The data set contains 8 crystals that contain sulfur. For each, the band gap, formation energy and mean nearest-neighbour distance were calculated with WC, using GPAW.

```
crystal	band gap (eV)	formation energy (eV/atom)	mean nearest-neighbour distance (Å)
Ni2SeS (R-3m)	0.00	-0.26	2.35
Hg6SeS5 (P3m1)	0.00	-0.20	2.56
Cd2SeS (R-3m)	0.00	-0.51	2.74
LiSbS2 (P4/mmm)	0.00	-0.70	2.63
Cd2SeS (Pmn2_1)	0.61	-0.59	2.55
CdPbS2 (Pmn2_1)	1.01	-0.50	2.68
RbBiS2 (R-3m)	1.28	-0.82	2.95
KLuS2 (R-3m)	2.12	-1.90	2.80
```

The formation energy ranges from -1.90 eV/atom for KLuS2 to -0.20 eV/atom for Hg6SeS5. The formation energy and the band gap broadly move in opposite directions: where the formation energy is higher, the band gap is usually smaller. The tendency does not hold for CdPbS2 and LiSbS2. Although the formation energy of CdPbS2 is higher (-0.50 eV/atom compared with -0.70 eV/atom), its band gap, 1.01 eV, is larger than that of LiSbS2, 0.00 eV. Of the crystals listed, 4 contain selenium. Their mean formation energy is -0.39 eV/atom, against -0.98 eV/atom for the remainder.